The maximum shift of a host atom and outward shift of the neighbours of arsenic vacancies from calculation

Calculations with tblite 0.8.0 at the GFN1-xTB level supply the maximum shift of a host atom and outward shift of the neighbours of the 11 arsenic vacancies assembled in the table.

```
crystal      crystal structure                                                                              defect  max. shift of a host atom (Å)  mean outward shift of neighbours (Å)
Ga3BAs4                   P3m1                                          As vacancy (site 3 of 4), cell of 31 atoms                            0.6                                  0.34
AlGa5As4P2                  R3                                As vacancy (next to 1 Al and 3 Ga), cell of 23 atoms                            0.7                                 -0.19
AlGa2As3                 I-4m2  As vacancy (next to 4 Ga), +1% biaxial strain in the (001) plane, cell of 29 atoms                            0.7                                 -0.23
Al2Ga2AsP3                  Pm                                         As vacancy (next to 4 Ga), cell of 31 atoms                            0.5                                 -0.24
Ga4SbAs3                  Amm2                                          As vacancy (site 1 of 2), cell of 31 atoms                            1.1                                 -0.26
AlGa5As6                  C222                                         As vacancy (next to 4 Ga), cell of 23 atoms                            0.7                                 -0.27
Ga5InAs4P2                  Pm                                          As vacancy (site 1 of 4), cell of 23 atoms                            0.8                                 -0.28
Al3Ga2SbAs4                R3m                                          As vacancy (site 1 of 4), cell of 29 atoms                            0.9                                 -0.45
In6As5P                   C222                                          As vacancy (site 3 of 3), cell of 23 atoms                            0.8                                 -0.47
AlGa4As5                   I-4                                         As vacancy (next to 4 Ga), cell of 29 atoms                            0.5                                 -0.50
Al2In2As3P                 R3m                                         As vacancy (next to 4 In), cell of 31 atoms                            0.7                                 -0.59
```

The outward shifts of the neighbours do not follow the maximum shifts of a host atom in any recognisable way across these crystals. Those 3 crystals in the table that contain indium show a mean outward shift of the neighbours of -0.45 Å, the rest one of -0.23 Å. The outward shift of the neighbours spans the range from -0.59 Å for the As vacancy in Al2In2As3P to 0.34 Å for the As vacancy in Ga3BAs4.